The table lists the gap between filled and empty levels and maximum atomic spin moment of 9 point defects in crystals that contain nitrogen. All values were calculated with PBE in CP2K. The crystal structures were relaxed beforehand with PBEsol.

| crystal | crystal structure | defect | gap between filled and empty levels (eV) | max. spin moment of an atom (μB) |
|---|---|---|---|---|
| Ge2SnN4 | R3m | Ga-doped, cell of 28 atoms | 0.0 | 0.12 |
| BN | Cmc2_1 | N vacancy, −3% biaxial strain in the (10-10) plane, cell of 31 atoms | 0.7 | 0.48 |
| ZnCdC4S4N4 | I-4 | N-on-S antisite, cell of 28 atoms | 0.6 | 0.59 |
| Ca2NCl | R-3m | Si-doped, cell of 28 atoms | 0.0 | 0.62 |
| Y6ScAlN8 | C2/m | 12.5% C | 0.0 | 0.67 |
| AlGaPN | P3m1 | N interstitial, cell of 37 atoms | 0.0 | 0.69 |
| AlGaIn2N4 | I-4 | Al vacancy, cell of 31 atoms | 0.1 | 0.73 |
| Si5GeN8 | Pm | 12.5% C | 0.3 | 0.76 |
| SiGe5N8 | I-4 | Ge vacancy (site 2 of 2), cell of 27 atoms | 0.2 | 0.79 |

Sort the crystals by maximum atomic spin moment. The gap between filled and empty levels then follows no clear trend.